Computed effective electron mass, effective hole mass and minimum direct gap, crystals that contain yttrium

Below are the effective electron mass, effective hole mass and minimum direct gap for 11 crystals that contain yttrium. All values are my own calculations, done with PBEsol in ABINIT.

| crystal | structure | electron mass (mₑ) | hole mass (mₑ) | minimum direct gap (eV) |
|---|---|---|---|---|
| Y2ScAlN4 | Cmmm | 0.18 | 0.31 | 0.3 |
| YAl5N6 | P4/mmm | 0.14 | 0.22 | 0.5 |
| Y2AlBN4 | Pm | 0.53 | 1.52 | 0.6 |
| YInO3 | R3c | 0.38 | 2.02 | 2.8 |
| YAlO3 | cubic perovskite | 0.45 | 0.73 | 3.4 |
| YGaO3 | cubic perovskite | 0.48 | 0.78 | 3.4 |
| LuYH6O6 | P-6 | 0.52 | 1.01 | 3.8 |
| YTaO4 | I4_1/a | 1.75 | 1.96 | 4.7 |
| LuYSi2O7 | C2 | 0.49 | 2.63 | 4.8 |
| YScSi2O7 | C2 | 1.82 | 2.33 | 4.9 |
| YPO4 | I4_1/amd | 1.48 | 2.80 | 6.1 |

I get the largest effective electron mass for YScSi2O7, at 1.82 mₑ, and the smallest effective electron mass for YAl5N6, at 0.14 mₑ. Sorting by effective electron mass roughly sorts by minimum direct gap too, since larger effective electron masses tend to come with larger minimum direct gaps.

An exception is Y2AlBN4: its effective electron mass is larger than that of YAlO3 (0.53 mₑ against 0.45 mₑ), yet its minimum direct gap is smaller (0.6 eV against 3.4 eV). Taking only the 4 crystals that contain aluminium, I get a mean effective electron mass of 0.33 mₑ, against 0.99 mₑ for all other entries.